# Electron affinity, ionisation energy, effective hole mass and band gap of sheets that contain selenium

The table lists electron affinity, ionisation energy, effective hole mass and band gap for 10 sheets that contain selenium. All values were calculated with LDA in SIESTA. The structures were relaxed beforehand with r2SCAN+D3(BJ).

<table>
<tr><th>crystal</th><th>form</th><th>electron affinity (eV)</th><th>ionisation energy (eV)</th><th>hole mass (mₑ)</th><th>band gap (eV)</th></tr>
<tr><td>AgBiP2Se6</td><td>2 layers</td><td>4.328</td><td>5.71</td><td>1.04</td><td>1.382</td></tr>
<tr><td>InSe</td><td>4 layers</td><td>4.338</td><td>5.61</td><td>1.01</td><td>1.268</td></tr>
<tr><td>In2Se3</td><td>single layer</td><td>4.448</td><td>5.66</td><td>0.41</td><td>1.214</td></tr>
<tr><td>GaInSe2</td><td>2 layers</td><td>4.867</td><td>5.85</td><td>2.70</td><td>0.985</td></tr>
<tr><td>HfSeS</td><td>5 layers</td><td>5.419</td><td>5.92</td><td>0.18</td><td>0.502</td></tr>
<tr><td>In2SeS</td><td>2 layers</td><td>4.811</td><td>5.92</td><td>3.29</td><td>1.114</td></tr>
<tr><td>In2TeSe</td><td>2 layers</td><td>4.591</td><td>5.46</td><td>1.88</td><td>0.868</td></tr>
<tr><td>ZrHf4Se10</td><td>single layer</td><td>5.351</td><td>5.91</td><td>0.17</td><td>0.560</td></tr>
<tr><td>WMoSe2S2</td><td>3 layers</td><td>4.332</td><td>5.31</td><td>0.92</td><td>0.977</td></tr>
<tr><td>W2Se3S</td><td>single layer</td><td>3.970</td><td>5.63</td><td>0.45</td><td>1.659</td></tr>
</table>

Sorting by ionisation energy roughly sorts by electron affinity too. The crystals with a higher ionisation energy mostly show a larger electron affinity. The trend fails for AgBiP2Se6 and In2TeSe. By ionisation energy, AgBiP2Se6 is ahead: 5.71 eV against 5.46 eV. By electron affinity, the result is smaller for AgBiP2Se6: 4.328 eV against 4.591 eV.